A table of maximum gap near the Fermi level and maximum atomic spin moment for point defects in crystals that contain aluminium

The table below lists the maximum gap near the Fermi level and maximum atomic spin moment of 8 point defects in crystals that contain aluminium, all calculated with PBE in GPAW. Before these calculations, the crystal structures were relaxed with PBEsol.

| crystal | crystal structure | defect | max. gap near the Fermi level (eV) | max. spin moment of an atom (μB) |
|---|---|---|---|---|
| MnZnAl4Te8 | C2 | Li interstitial, cell of 29 atoms | 0.423 | 3.802 |
| AlTlF4 | P4/mmm | 6.25% O | 3.231 | 0.384 |
| Al4Bi2O9 | Pbam | Bi vacancy, cell of 29 atoms | 3.066 | 0.291 |
| Al2O3 | R-3c | Ge-doped, cell of 40 atoms | 3.580 | 0.277 |
| AlGaO3 | R-3 | 8.33% N | 2.612 | 0.273 |
| GaAl3N4 | P-42m | Pb-doped, −3% biaxial strain in the (001) plane, cell of 32 atoms | 1.996 | 0.137 |
| Al3GaB2N6 | Cm | Pb-doped, cell of 36 atoms | 1.875 | 0.137 |
| AlInO3 | R3c | Zn-doped, cell of 40 atoms | 2.331 | 0.090 |

No clear link between maximum gap near the Fermi level and maximum atomic spin moment emerges from these rows.